## Films that contain zirconium: work function and mean nearest-neighbour distance

Here are the work function and mean nearest-neighbour distance for 7 films that contain zirconium. All values were calculated with PBE, using CP2K.

```
crystal          crystal structure                     film  work function (eV)  mean nearest-neighbour distance (Å)
ZrTiNb2N4(010)                C2/m                    6.3 Å                3.32                               2.0663
ScZr2C3(001)                I4/mmm                    6.9 Å                4.57                               2.2890
ZrNi(001)                     Cmcm                    4.0 Å                4.03                               2.4991
Zr2TiTaSi4(100)                  –   7 Å, Ta at the surface                3.93                               2.5156
Zr3Ta2Si10(001)                  –   9 Å, Ta at the surface                4.62                               2.5341
ZrHfSi2(010)                P2_1/m                    7.6 Å                3.62                               2.5505
ZrTi2Si3(100)                    –  11 Å, Zr at the surface                3.59                               2.6780
```

Knowing the mean nearest-neighbour distance of one of these crystals doesn't tell you much about its work function. If you separate the 3 crystals that contain titanium from the others, the mean work function comes to 3.61 eV for them and 4.21 eV for the rest.